Calculated elastic constant C12, band gap and density across crystals that contain lead

Calculations with r2SCAN in GPAW supply the elastic constant C12, band gap and density of the 9 crystals that contain lead gathered in the following table.

```json
[
  {"crystal": "LiPd2Pb", "structure": "Heusler", "C12 (GPa)": 102.28, "band gap (eV)": 0.000, "density (g/cm³)": 10.6},
  {"crystal": "Rh3Pb2Te2", "structure": "R-3m", "C12 (GPa)": 62.17, "band gap (eV)": 0.000, "density (g/cm³)": 10.5},
  {"crystal": "Li2CdPb", "structure": "Heusler", "C12 (GPa)": 32.62, "band gap (eV)": 0.000, "density (g/cm³)": 7.0},
  {"crystal": "Li2TlPb", "structure": "Heusler", "C12 (GPa)": 30.19, "band gap (eV)": 0.000, "density (g/cm³)": 8.3},
  {"crystal": "PbCl2", "structure": "fluorite", "C12 (GPa)": 26.27, "band gap (eV)": 3.795, "density (g/cm³)": 5.4},
  {"crystal": "SrPb2", "structure": "CdI2 type", "C12 (GPa)": 23.82, "band gap (eV)": 0.000, "density (g/cm³)": 7.9},
  {"crystal": "NaPb", "structure": "P4/mmm", "C12 (GPa)": 17.70, "band gap (eV)": 0.000, "density (g/cm³)": 6.9},
  {"crystal": "CsPbBr3", "structure": "cubic perovskite", "C12 (GPa)": 6.88, "band gap (eV)": 1.993, "density (g/cm³)": 4.6},
  {"crystal": "CsPbI3", "structure": "cubic perovskite", "C12 (GPa)": 4.90, "band gap (eV)": 1.676, "density (g/cm³)": 4.7}
]
```

Where the density is higher, the elastic constant C12 is usually higher too. One exception is Li2TlPb: its density is higher than that of Li2CdPb (8.3 g/cm³ against 7.0 g/cm³), yet its elastic constant C12, 30.19 GPa, is lower than that of Li2CdPb, 32.62 GPa. Between CsPbI3 and LiPd2Pb lies the full spread in elastic constant C12, from 4.90 GPa to 102.28 GPa.